**How crystals of space group P4/mmm that contain lead compare in volume per atom, Poisson's ratio, Debye temperature and shear modulus**

This table gathers 9 crystals of space group P4/mmm that contain lead and gives the volume per atom, Poisson's ratio, Debye temperature and shear modulus of each, as MACE-MPA-0 predicts them in MACE 0.3.16.

| crystal | volume per atom (Å³) | Poisson's ratio | elastic Debye temperature (K) | shear modulus (GPa) |
|---|---|---|---|---|
| Ba2SrPbO | 32.15 | 0.24 | 205.9 | 23.81 |
| SrSn2PbO6 | 13.89 | 0.26 | 454.1 | 81.78 |
| BaSn2PbO6 | 14.33 | 0.26 | 432.0 | 79.00 |
| Sr2Hf3PbO9 | 14.25 | 0.26 | 458.6 | 93.01 |
| CaSn2PbO6 | 13.66 | 0.27 | 469.4 | 80.96 |
| Ba4Zr5PbO15 | 15.32 | 0.27 | 480.8 | 81.75 |
| SrPbO2 | 18.03 | 0.30 | 292.7 | 40.13 |
| CsPbBrCl2 | 39.85 | 0.31 | 145.2 | 9.07 |
| LaSn2Pb | 28.69 | 0.32 | 176.6 | 22.21 |

- No crystal here has a shear modulus above that of Sr2Hf3PbO9, 93.01 GPa, and none falls below that of CsPbBrCl2, 9.07 GPa.
- Where the Debye temperature is higher, the shear modulus tends to be higher too.
- Compare CaSn2PbO6 with SrSn2PbO6. The Debye temperature is higher for CaSn2PbO6, 469.4 K against 454.1 K, and still the shear modulus of CaSn2PbO6 is lower: 80.96 GPa against 81.78 GPa.
- Ba4Zr5PbO15 and Sr2Hf3PbO9 break the pattern too. Ba4Zr5PbO15 has the higher Debye temperature, 480.8 K against 458.6 K, yet its shear modulus of 81.75 GPa is lower than the 93.01 GPa of Sr2Hf3PbO9.
- The series CaSn2PbO6 80.96 GPa, SrSn2PbO6 81.78 GPa, BaSn2PbO6 79.00 GPa shows no steady trend in the shear modulus down the group.